Table of work function and density of states near the Fermi level: films that contain aluminium

For each of 9 films that contain aluminium, the table lists the work function and density of states near the Fermi level. These are computed values, obtained with PBEsol as implemented in GPAW. The calculations used structures that had first been relaxed with PBE.

| crystal | crystal structure | film | work function (eV) | DOS within 0.2 eV of the Fermi level (states/eV per atom) |
|---|---|---|---|---|
| Al2Cu(110) | antifluorite | 16.4 Å | 4.57 | 0.329 |
| ZnAl4Cu(100) | I422 | 12.4 Å | 4.36 | 0.403 |
| Ba4Al2BiSb(010) | – | 10 Å, Bi at the surface | 2.90 | 0.910 |
| LiAl(110) | Fd-3m | 20.2 Å | 4.08 | 0.183 |
| HfAl2(10-10) | P6_3/mmc | 4.5 Å | 3.93 | 0.811 |
| AlPd(001) | P2_13 | 4.9 Å | 4.65 | 0.539 |
| TiAl2(010) | Cmmm | 18.2 Å | 4.28 | 0.461 |
| AlCoCu(100) | I4mm | 7.2 Å | 4.42 | 0.997 |
| TiAl(110) | P4/mmm | 14.0 Å | 4.10 | 0.995 |

Knowing the work function of a crystal in this table tells little about its density of states near the Fermi level. Averaged over the 3 crystals that contain copper, the work function is 4.45 eV. The remaining crystals give a mean of 3.99 eV. LiAl(110) and TiAl(110) have nearly the same work function (4.08 eV and 4.10 eV) but clearly different density of states near the Fermi level (0.183 states/eV per atom and 0.995 states/eV per atom). No crystal in the table exceeds the work function of AlPd(001), which is 4.65 eV, and none falls below that of Ba4Al2BiSb(010), which is 2.90 eV.